This report covers 9 crystals of space group P31m that contain phosphorus. Their Young's modulus and lattice parameter c were obtained from PET-OMAD-S calculations carried out with UPET 0.3.1. The mean atomic mass is not a calculated property here. It is taken straight from the composition given by the formula. A word of caution: whether each of these crystals can be made is not something these calculations show. Some exist only on paper.

| crystal | Young's modulus (GPa) | c (Å) | mean atomic mass (u) |
|---|---|---|---|
| In6Sb3As2P | 53.1 | 7.30 | 102.9 |
| In6Sb3AsP2 | 55.6 | 7.27 | 99.3 |
| Sr3Zn6Sb3As2P | 55.5 | 7.41 | 80.1 |
| Sr3Zn6Sb3AsP2 | 57.5 | 7.39 | 77.2 |
| GaIn5P6 | 81.6 | 6.73 | 69.1 |
| In6PN5 | 119.7 | 5.90 | 65.8 |
| AlIn5P6 | 80.8 | 6.73 | 65.6 |
| Al6AsP2N3 | 121.4 | 5.84 | 28.4 |
| B6SbP2N3 | 258.4 | 5.05 | 24.2 |

Crystals with a higher Young's modulus tend to have a lower mean atomic mass, though this is not a strict rule. An example that breaks the trend is In6Sb3AsP2, which has a higher Young's modulus than Sr3Zn6Sb3As2P (55.6 GPa and 55.5 GPa) but a mean atomic mass that is higher (99.3 u and 80.1 u).

With nearly equal Young's modulus (119.7 GPa and 121.4 GPa), In6PN5 and Al6AsP2N3 still end up with quite different values of the mean atomic mass, 65.8 u and 28.4 u. Among these crystals, In6Sb3As2P has the lowest Young's modulus, 53.1 GPa, while B6SbP2N3 has the highest Young's modulus, 258.4 GPa.